**Table of density, bulk modulus and longitudinal speed of sound for crystals that contain aluminium**

Listed here are 15 crystals that contain aluminium together with their density, bulk modulus and longitudinal speed of sound, each obtained from a PBE calculation in the unnamed plane-wave code.

```
crystal	density (g/cm³)	bulk modulus (GPa)	longitudinal speed of sound (km/s)
BeAl2O4 (P2_1/m)	2.8	156	9.26
YScAl2O6 (P-3m1)	4.2	182	8.52
Al2GaB3P6 (Cm)	2.9	102	8.27
AlNi2O4 (spinel)	5.1	198	7.14
CaAl2Ga2O7 (P-1)	3.6	108	6.73
Al3As2P (I-4m2)	3.2	72	6.33
La2ScAlO6 (R3)	5.4	122	5.86
Al5GaAs6 (P31m)	3.8	66	5.54
Al3CuPt (P3m1)	7.1	124	5.51
SrAl2 (cubic Laves)	3.3	48	5.45
Al2InSbP2 (P3m1)	3.8	61	5.26
Al3GaSe6 (R3)	4.9	71	4.85
GaAlSb2 (Pmn2_1)	4.7	47	4.28
Al3In3Bi3AsP2 (Cm)	5.5	45	3.75
AlIn (R-3m)	5.3	47	3.19
```

In general, the bulk modulus tends to be higher where the longitudinal speed of sound is higher, though not in every case. Not every pair follows the pattern. For Al2GaB3P6 and Al3CuPt, the longitudinal speeds of sound are 8.27 km/s and 5.51 km/s, so Al2GaB3P6 has the higher longitudinal speed of sound, yet the bulk moduli are 102 GPa and 124 GPa, and the bulk modulus of Al2GaB3P6 is the lower one. Although their longitudinal speeds of sound are close (5.51 km/s for Al3CuPt, 5.45 km/s for SrAl2), the bulk moduli of Al3CuPt and SrAl2 differ clearly: 124 GPa against 48 GPa.